For 12 crystals of three elements, the net spin moments per atom were calculated with rSCAN. The calculations were run in VASP 6.6.1, and the results are collected in the table below. Each crystal structure had first been relaxed using PBEsol. Unlike the other columns, the mean atomic mass comes from the formula alone.

| crystal | net moment per atom (μB) | mean atomic mass (u) |
|---|---|---|
| Fe6Co5Ni (Pmmm) | 2.28 | 57.4 |
| GdCo3Ni2 (Cmmm) | 2.07 | 75.2 |
| Fe3Co3Pt2 (Pmmm) | 1.88 | 91.8 |
| Fe3NiN (Pm-3m) | 1.73 | 48.0 |
| Co2NiRh3 (R32) | 1.20 | 80.9 |
| FeCuF4 (Cmmm) | 0.83 | 32.6 |
| K3CoF6 (Fm-3m) | 0.40 | 29.0 |
| TiRuO4 (P2_1/c) | 0.33 | 35.5 |
| Nb2CoO6 (P4_2/mnm) | 0.33 | 37.9 |
| KMnF3 (cubic perovskite) | 0.00 | 30.2 |
| KFeF3 (P4/mmm) | 0.00 | 30.4 |
| LiMnAs (P4/nmm) | 0.00 | 45.6 |

Crystals with a larger net spin moment per atom tend to have a higher mean atomic mass as well. The tendency does not hold for K3CoF6 and LiMnAs. Of the two, K3CoF6 has the larger net spin moment per atom, at 0.40 μB compared with 0.00 μB. Its mean atomic mass, however, is lower: 29.0 u compared with 45.6 u.